# Mean nearest-neighbour distance and density for a set of crystals that contain cobalt

The values in the table below are the mean nearest-neighbour distance and density of 14 crystals that contain cobalt, calculated with SevenNet-0 using SevenNet.

| crystal | structure | mean nearest-neighbour distance (Å) | density (g/cm³) |
|---|---|---|---|
| Ti3Al5Co4 | Pm | 2.5309 | 5.261 |
| Al4CoNi3 | Im-3m | 2.4937 | 5.963 |
| CoPtRu2Si8 | R-3m | 2.3594 | 6.402 |
| ZrCoAs | P-42m | 2.5286 | 7.214 |
| LaCo5 | P6/mmm | 2.5359 | 8.258 |
| MnCoSn4 | I422 | 2.7727 | 8.411 |
| FeCoNi | Imm2 | 2.4812 | 8.664 |
| FeCo2SnC | P4/mmm | 2.0833 | 8.775 |
| FeCoNi | P3m1 | 2.4473 | 9.027 |
| NbCo2 | P6_3/mmc | 2.5093 | 9.105 |
| Fe2Co3Pd3 | R-3m | 2.4702 | 9.667 |
| Hf3CoNiSi3 | Amm2 | 2.4550 | 10.018 |
| FeCoNiPt | P2/m | 2.5535 | 12.414 |
| CoOs | WC type | 2.5760 | 16.247 |

I looked for a link between the mean nearest-neighbour distance and the density, but within this table there is none that stands out. Of all the crystals in the table, CoOs has the highest density, at 16.247 g/cm³, while Ti3Al5Co4 has the lowest, at 5.261 g/cm³. ZrCoAs and FeCoNiPt have nearly the same mean nearest-neighbour distance, 2.5286 Å and 2.5535 Å, yet their densities differ clearly, at 7.214 g/cm³ and 12.414 g/cm³.